Crystals of space group P3m1 that contain molybdenum: formation energy, Fermi velocity and mean nearest-neighbour distance

For each of 14 crystals of space group P3m1 that contain molybdenum, the table shows the formation energy, Fermi velocity and mean nearest-neighbour distance. These figures were computed with PBEsol, using the unnamed code.

\begin{tabular}{lrrr}
\hline
crystal & formation energy (eV/atom) & mean Fermi velocity (×10⁵ m/s) & mean nearest-neighbour distance (Å) \\
\hline
AlMoN2 & -0.7043 & 2.4 & 1.9036 \\
WMoGe & 0.2720 & 3.0 & 2.6780 \\
WMoSi & 0.1473 & 3.3 & 2.6181 \\
AlWMoC & -0.0840 & 3.5 & 2.3070 \\
WMoSiB & -0.1408 & 3.6 & 2.3219 \\
TaMoCO & -0.8506 & 3.8 & 2.1644 \\
NbRuMo & 0.0524 & 3.8 & 2.6864 \\
HfMoSi & -0.1195 & 4.2 & 2.5278 \\
WMoGeC & -0.0019 & 4.6 & 2.2928 \\
TaMoCS & -0.4775 & 5.2 & 2.2871 \\
NbMoN & -0.5836 & 5.5 & 2.1114 \\
WMoB & -0.1848 & 5.8 & 2.1541 \\
NbCrMo & 0.0624 & 6.4 & 2.6540 \\
NbWMo & -0.0787 & 8.1 & 2.7446 \\
\hline
\end{tabular}

Crystals with a higher formation energy tend to have a larger mean nearest-neighbour distance as well. Not every crystal fits. WMoSi has the higher formation energy (0.1473 eV/atom, against −0.0787 eV/atom for NbWMo) but the smaller mean nearest-neighbour distance (2.6181 Å, against 2.7446 Å). The mean formation energy is −0.0101 eV/atom for the 7 crystals that contain tungsten and −0.3744 eV/atom for all others.